Calculated outward shift of the neighbours and maximum shift of a host atom for lead vacancies

For 14 lead vacancies, the outward shift of the neighbours and maximum shift of a host atom were calculated with PBEsol in VASP 6.6.1, and the results are collected below.

| crystal | crystal structure | defect | mean outward shift of neighbours (Å) | max. shift of a host atom (Å) |
|---|---|---|---|---|
| Ag5Pb2O6 | P-31m | Pb vacancy, cell of 25 atoms | 0.29 | 0.32 |
| MgPbO2 | P4/nmm | Pb vacancy, cell of 31 atoms | 0.24 | 0.24 |
| CdPbTeSe | R3m | Pb vacancy, +3% biaxial strain in the (0001) plane, cell of 27 atoms | 0.13 | 0.22 |
| Sn2PbTe2Se | P3m1 | Pb vacancy, cell of 23 atoms | 0.06 | 0.22 |
| SnPb4Te3Se2 | R3m | Pb vacancy (site 2 of 4), cell of 29 atoms | 0.11 | 0.19 |
| Pb2TeSe | P4mm | Pb vacancy (next to 4 Se and 2 Te), cell of 31 atoms | 0.05 | 0.19 |
| SnPb4Te5 | C2/m | Pb vacancy (site 2 of 2), cell of 29 atoms | 0.00 | 0.18 |
| Sn2Pb3S5 | C2/m | Pb vacancy (site 2 of 2), cell of 29 atoms | 0.11 | 0.15 |
| Ta6SnPb | Pm-3 | Pb vacancy, cell of 31 atoms | -0.12 | 0.13 |
| Nb3Pb | Pm-3n | Pb vacancy, cell of 31 atoms | -0.09 | 0.09 |
| Ni3Pb2S2 | R-3m | Pb vacancy (6-fold site), cell of 27 atoms | 0.08 | 0.08 |
| PbS | rock salt | Pb vacancy, cell of 31 atoms | 0.05 | 0.07 |
| Y2Pd2Pb | P4/mbm | Pb vacancy, cell of 29 atoms | 0.00 | 0.06 |
| SnPb3Te4 | Pm-3m | Pb vacancy, cell of 31 atoms | -0.02 | 0.05 |

Crystals with a larger maximum shift of a host atom tend to have a larger outward shift of the neighbours as well. One exception is the Pb vacancy in SnPb4Te5, which has a larger maximum shift of a host atom than the Pb vacancy in Ni3Pb2S2 (0.18 Å against 0.08 Å) but a smaller outward shift of the neighbours (0.00 Å against 0.08 Å). Among the crystals, 3 contain sulfur. Their maximum shift of a host atom averages 0.10 Å, while that of the others averages 0.17 Å.